## The elastic constant C12, volume per atom, elastic constant C33 and Debye temperature of crystals that contain aluminium

For 13 crystals that contain aluminium, the elastic constant C12, volume per atom, elastic constant C33 and Debye temperature were computed with PET-OMAD-S+D3(BJ) in UPET 0.3.1, and the results appear in the table.

```
crystal	structure	C12 (GPa)	volume per atom (Å³)	C33 (GPa)	elastic Debye temperature (K)
GaAlN2	R-3m	150.65	8.7	583.8	857
AlInO3	R3m	162.93	10.8	324.8	584
Y2Al2In3N7	R3m	141.36	11.6	378.0	561
Al3AsPN	P3m1	71.78	17.1	212.5	439
AlGa3P4	P-4m2	35.43	19.7	124.2	419
Al4Ga3As6N	R3m	79.24	20.3	162.3	280
Al5InP6	P3m1	58.05	20.7	157.5	446
Al2BSbAs2	I-4m2	51.59	20.8	139.9	347
Al4In3As4P3	R3m	49.33	23.3	133.5	320
Al4SbAs3	R3m	44.27	23.6	128.9	330
AlGaIn4As6	P3m1	49.91	25.6	123.6	253
AlIn4As5	R3m	43.33	26.3	111.5	247
AlGa4Sb5	R3m	36.01	27.6	101.6	241
```

No crystal in the table exceeded the volume per atom of AlGa4Sb5, which came to 27.6 Å³, and none fell below the 8.7 Å³ of GaAlN2. The volume per atom and the elastic constant C33 tended to move in opposite directions in this table. The tendency did not hold for Al2BSbAs2 and AlGa3P4. Although Al2BSbAs2 had the larger volume per atom, 20.8 Å³ against 19.7 Å³, its elastic constant C33 was higher (139.9 GPa against 124.2 GPa). The 4 crystals that contain nitrogen had a mean volume per atom of 14.4 Å³, the rest one of 22.0 Å³.